For 13 crystals of four elements, I calculated the shear moduli with MACE-MPA-0, using MACE. The values are collected below. For clarity, the mean atomic mass is derived from the formula and is not a calculated result.

```
crystal      structure  shear modulus (GPa)  mean atomic mass (u)
Ce2CdPt2Pb          Cm                 22.2                165.00
Zr3TiPd4Sn4      P-43m                 44.6                101.84
LaNbPb2O6         C2/m                 38.1                 74.22
Ba2RuPbO6       P4/mmm                 57.2                 67.89
Ba2ZrTiS6        Fm-3m                 33.4                 60.61
Mg2Zn3Se4S         R3m                 21.8                 59.27
Fe2NiMo2Si4       P3m1                 38.0                 52.74
VMnCoS4           Imma                 18.5                 41.86
Mg3ZnCd2O6          P1                 31.3                 38.26
Sc2GaAsN4           Pm                 31.6                 36.32
HfSi2GeO8         Cmm2                150.7                 36.27
KYMgN2           P-4m2                 20.7                 36.06
Sc3Al3Ga2N8         Pm                 68.4                 29.21
```

Within this table, knowing the mean atomic mass of a crystal tells one little about its shear modulus. The 4 crystals that contain oxygen have a mean shear modulus of 69.3 GPa, against 33.2 GPa for the others. Of the crystals listed, HfSi2GeO8 has the highest shear modulus, at 150.7 GPa, while VMnCoS4 has the lowest, at 18.5 GPa.